### Effective hole mass and band gap across crystals of space group C2/m

Each row is one of 11 crystals of space group C2/m, with its calculated effective hole mass and band gap. The method was r2SCAN, and the program was VASP. The geometries come from an earlier relaxation with PBE.

<table>
<tr><th>crystal</th><th>hole mass (mₑ)</th><th>band gap (eV)</th></tr>
<tr><td>Si3CO8</td><td>1.58</td><td>3.6</td></tr>
<tr><td>Ba4TaGaO8</td><td>3.53</td><td>3.5</td></tr>
<tr><td>Rb2LaLuS4</td><td>0.70</td><td>2.8</td></tr>
<tr><td>MgGeO2</td><td>1.42</td><td>2.7</td></tr>
<tr><td>NaCrO2</td><td>2.54</td><td>2.5</td></tr>
<tr><td>CaMnTe2</td><td>0.43</td><td>1.3</td></tr>
<tr><td>Sc4InN5</td><td>0.53</td><td>1.1</td></tr>
<tr><td>Sc4GaN5</td><td>0.46</td><td>0.8</td></tr>
<tr><td>Pb6Se5O</td><td>0.18</td><td>0.7</td></tr>
<tr><td>Sc4AlN5</td><td>0.40</td><td>0.6</td></tr>
<tr><td>Bi4TeSeO4</td><td>0.39</td><td>0.3</td></tr>
</table>

Crystals with a larger effective hole mass tend to have a larger band gap. One exception is NaCrO2. Its effective hole mass is larger than that of Rb2LaLuS4, 2.54 mₑ against 0.70 mₑ. Yet its band gap is smaller, 2.5 eV against 2.8 eV.

These calculations do not show whether all of these crystals can be made. Some exist only on paper.